**Minimum direct gaps of crystals of three elements**

Using VASP 6.6.1 and G0W0@PBE, the minimum direct gaps were calculated for 14 crystals of three elements. The results are tabulated below. Structural relaxation was carried out beforehand with PBE+D3(BJ), and the resulting structures were used without further change. The mean atomic mass is not a calculated result but follows directly from the chemical formula.

| crystal | mean atomic mass (u) | minimum direct gap (eV) |
|---|---|---|
| CdH2O2 (P-3m1) | 29 | 3.76 |
| CrWO6 (Pm) | 41 | 4.27 |
| MgSnO2 (I4mm) | 44 | 3.21 |
| HfTiCl8 (P2) | 51 | 5.08 |
| Mg2PI (R3m) | 52 | 2.16 |
| Ga3InS4 (P3m1) | 57 | 2.25 |
| Al2TeSe (R3m) | 65 | 2.24 |
| Ga4Se3S (R3m) | 68 | 1.80 |
| SiPbP2 (R3m) | 74 | 1.72 |
| Mo4Te3S5 (Pm) | 77 | 1.39 |
| As2Te2S (R3m) | 87 | 0.37 |
| Hf3Se2S4 (P3m1) | 91 | 2.25 |
| BiTeCl (P6_3mc) | 124 | 1.77 |
| BiSbTe3 (R3m) | 143 | 0.27 |

There is a general tendency for the minimum direct gap to decrease as the mean atomic mass increases, with some departures from it. One departure concerns Hf3Se2S4 and Ga4Se3S. The mean atomic mass is 91 u for Hf3Se2S4 and 68 u for Ga4Se3S, while the minimum direct gap is 2.25 eV and 1.80 eV respectively, so the minimum direct gap of Hf3Se2S4 is larger despite the higher mean atomic mass. A second departure is seen for HfTiCl8 relative to CdH2O2: the mean atomic mass of HfTiCl8 is higher, 51 u versus 29 u, whereas its minimum direct gap is larger, 5.08 eV versus 3.76 eV. For HfTiCl8 the mean atomic mass is 51 u and the minimum direct gap 5.08 eV. For Mg2PI the values are 52 u and 2.16 eV, so only the minimum direct gap differs appreciably. Of all entries, HfTiCl8 shows the largest minimum direct gap (5.08 eV). At the other end stands BiSbTe3, with 0.27 eV.